## Calculated longitudinal speed of sound and transverse speed of sound of crystals that contain carbon

Calculated values of longitudinal speed of sound and transverse speed of sound follow for 19 crystals that contain carbon. Method: MACE-MPA-0. Program: MACE.

```
crystal	longitudinal speed of sound (km/s)	transverse speed of sound (km/s)
GeSnPb5C5 (Cm)	3.72	1.979
SiGeSnPb2C3 (Pmm2)	4.21	2.138
Ge4Sn3C3 (Cm)	4.83	2.307
Zr3C (P6_322)	5.11	2.498
TaWSiC (C2/m)	5.42	2.670
TaSiC2 (P6_3mc)	5.46	2.524
TaSiC2 (R3m)	5.52	2.641
Si3GeC2S2O2 (P1)	5.75	3.578
HfNbW2C4 (Pmm2)	6.22	3.070
TaVCN (P3m1)	6.29	3.110
TiCrC (R3m)	6.44	3.109
Ta3AlC4 (C2/m)	6.83	3.768
HfTiMo2CN3 (P3m1)	6.96	3.414
Hf3TiC4 (Cmmm)	6.98	4.257
TaNb2WC4 (P4/mmm)	7.35	3.975
Nb2VCN2 (Immm)	7.36	3.950
SiC3O8 (C2)	8.06	5.318
Zr3CN2 (P-3m1)	8.26	4.820
TiNbC2 (P4/mmm)	9.38	5.575
```

The tendency is for the longitudinal speed of sound to be higher in crystals whose transverse speed of sound is higher. Si3GeC2S2O2 goes against this. Its transverse speed of sound is higher than that of TiCrC (3.578 km/s against 3.109 km/s), yet its longitudinal speed of sound is lower (5.75 km/s against 6.44 km/s). Of the crystals listed, TiNbC2 has the highest transverse speed of sound (5.575 km/s). The lowest belongs to GeSnPb5C5 (1.979 km/s). Taking the 3 crystals that contain tin, the transverse speed of sound averages 2.141 km/s, against 3.642 km/s for the remainder.